# Results for tin-doped crystals that contain copper: change in volume per atom and distance to the site's neighbours

Below are change in volume per atom and distance to the site's neighbours of 16 tin-doped crystals that contain copper, all computed with r2SCAN using VASP.

| crystal | crystal structure | defect | change in volume (%) | mean distance to neighbours (Å) |
|---|---|---|---|---|
| Al4CuPt | I422 | Sn-doped, cell of 24 atoms | 2.151 | 3.05 |
| ZrCuSiAs | P4/nmm | Sn-doped, cell of 32 atoms | 1.301 | 2.72 |
| LiGa2CuSe4 | I-4 | Sn-doped, cell of 32 atoms | 2.685 | 2.70 |
| Al3CuAs2Se2 | P-4m2 | Sn-doped, cell of 32 atoms | 2.197 | 2.69 |
| CrCuS2 | R3m | Sn-doped, cell of 28 atoms | 3.157 | 2.67 |
| BaCu2As2 | I4/mmm | Sn-doped, cell of 25 atoms | 1.431 | 2.63 |
| Al3Cu2 | P-3m1 | Sn-doped, cell of 30 atoms | 2.361 | 2.61 |
| ZnCu2SiTe4 | I-42m | Sn-doped, cell of 32 atoms | 0.026 | 2.60 |
| CuInS2 | I-42d | Sn-doped, cell of 32 atoms | 0.903 | 2.60 |
| SrCuP | P6_3/mmc | Sn-doped, cell of 24 atoms | 3.736 | 2.56 |
| Al2Cu | antifluorite | Sn-doped, cell of 24 atoms | 1.952 | 2.56 |
| Al6Ni2CuPt | P3m1 | Sn-doped, cell of 30 atoms | 1.707 | 2.55 |
| AlCuRu | half-Heusler | Sn-doped, cell of 24 atoms | 1.808 | 2.51 |
| Cu3AsS4 | P-43m | Sn-doped, cell of 32 atoms | 1.252 | 2.44 |
| Cu2O | Pn-3m | Sn-doped, cell of 24 atoms | 4.425 | 2.28 |
| CuCrO2 | C2/m | Sn-doped, cell of 32 atoms | 3.672 | 2.07 |

The largest distance to the site's neighbours belongs to Sn-doped Al4CuPt (3.05 Å), the smallest to Sn-doped CuCrO2 (2.07 Å). In this set, the distance to the site's neighbours does not follow the change in volume per atom in any clear way.